# Calculated Fermi velocity and mean nearest-neighbour distance for crystals of space group Pmm2

The table below lists the Fermi velocity and mean nearest-neighbour distance of 13 crystals of space group Pmm2, calculated with PBEsol in VASP. The mean atomic mass listed was obtained from the formula of each crystal.

```
crystal  mean Fermi velocity (×10⁵ m/s)  mean nearest-neighbour distance (Å)  mean atomic mass (u)
TaSiSnC                             3.8                                2.130                    85
ZrNbN2                              3.4                                2.230                    53
ZrGeSnC                             4.6                                2.287                    74
Co3Ir                               2.6                                2.487                    92
CaS3                               13.5                                2.462                    34
TaRuP2                              4.2                                2.440                    86
HgSnTeS                             5.9                                2.725                   120
Cu2AgIr                             3.7                                2.607                   107
SiPbC2                              7.1                                1.892                    65
RhRu3                               5.2                                2.634                   102
Ti2AuPd                             2.6                                2.756                   100
Li2HfTa                             4.6                                2.779                    93
TiNbSi2                             4.6                                2.587                    49
```

Across these crystals, the mean atomic mass gave no useful indication of the Fermi velocity.